Below are 8 crystals that contain oxygen, each with its mean nearest-neighbour distance and net spin moment per atom as calculated with r2SCAN in the unnamed plane-wave code.

| crystal | structure | mean nearest-neighbour distance (Å) | net moment per atom (μB) |
|---|---|---|---|
| Zn2CuAs2O8 | P-1 | 1.747 | 0.1 |
| AlFeO3 | R32 | 1.895 | 0.0 |
| La2MnGaO6 | R-3 | 2.068 | 0.4 |
| Ba2SrV3O9 | P-3m1 | 2.110 | 0.2 |
| GdYCuO4 | Cmcm | 2.111 | 1.0 |
| Sr2FeRuO6 | Fm-3m | 2.117 | 0.8 |
| BaVO3 | cubic perovskite | 2.131 | 0.2 |
| Gd2O3 | Ia-3 | 2.293 | 2.8 |

Ranking the crystals by mean nearest-neighbour distance and by net spin moment per atom gives broadly similar orders, with a larger mean nearest-neighbour distance usually meaning a larger net spin moment per atom. BaVO3 departs from this tendency: its mean nearest-neighbour distance is larger than that of GdYCuO4 (2.131 Å against 2.111 Å), yet its net spin moment per atom is smaller (0.2 μB against 1.0 μB). The mean nearest-neighbour distance ranges from 1.747 Å for Zn2CuAs2O8 to 2.293 Å for Gd2O3.